### Computed density of states near the Fermi level and maximum atomic spin moment for films with (001) faces

What follows are the calculated density of states near the Fermi level and maximum atomic spin moment of 14 films with (001) faces. The method was PBEsol, and the program was FLEUR MaX-R8.1.

```
crystal        crystal structure                     film  DOS within 0.2 eV of the Fermi level (states/eV per atom)  max. spin moment of an atom (μB)
MnO(001)               rock salt                    6.5 Å                                                      0.371                             4.184
Fe(001)                      bcc                   12.5 Å                                                      1.200                             2.857
ErP(001)               rock salt                    5.6 Å                                                      8.467                             2.648
CoO(001)               rock salt                   10.4 Å                                                      1.605                             2.535
Co2PdPt(001)                   –   9 Å, Pd at the surface                                                      1.283                             1.984
Co3Ni2Pt(001)                  –  10 Å, Co at the surface                                                      1.284                             1.955
CoCuAg(001)                    –  11 Å, Ag at the surface                                                      0.829                             1.686
NbCrC2(001)                    –   9 Å, Cr at the surface                                                      0.612                             1.680
CoCu2(001)                     –  11 Å, Cu at the surface                                                      0.901                             1.611
Mg3Ni2O5(001)                  –  10 Å, Ni at the surface                                                      0.260                             1.361
CrB(001)                       –   9 Å, Cr at the surface                                                      0.754                             1.190
Ni(001)                        –   9 Å, Ni at the surface                                                      1.684                             0.759
Ni3Ru2(001)                    –   9 Å, Ru at the surface                                                      1.589                             0.484
Ti2Co(001)                     –  10 Å, Ti at the surface                                                      1.382                             0.000
```

The density of states near the Fermi level is highest for ErP(001) (8.467 states/eV per atom) and lowest for Mg3Ni2O5(001) (0.260 states/eV per atom). In this table, the density of states near the Fermi level and the maximum atomic spin moment show no clear relation. CoO(001) and Ni3Ru2(001) have nearly the same density of states near the Fermi level, 1.605 states/eV per atom and 1.589 states/eV per atom. Their maximum atomic spin moment differs clearly, 2.535 μB against 0.484 μB.